The table below lists the shear modulus, bulk modulus and density of 7 crystals with the zinc-blende structure, calculated with rSCAN in VASP.

| crystal | shear modulus (GPa) | bulk modulus (GPa) | density (g/cm³) |
|---|---|---|---|
| GaSb | 36.84 | 49.5 | 5.5 |
| InAs | 24.69 | 54.0 | 5.5 |
| SiGe | 63.55 | 84.9 | 3.9 |
| SnC | 95.05 | 137.6 | 6.8 |
| ZrC | 41.27 | 152.9 | 5.2 |
| TiC | 46.89 | 174.2 | 3.8 |
| SiC | 205.84 | 227.8 | 3.2 |

Crystals with a higher bulk modulus tend to have a lower density, although the relation is not strict. SnC departs from this tendency: its bulk modulus is higher than that of GaSb (137.6 GPa against 49.5 GPa), yet its density is higher (6.8 g/cm³ against 5.5 g/cm³). The density ranges from 3.2 g/cm³ for SiC to 6.8 g/cm³ for SnC.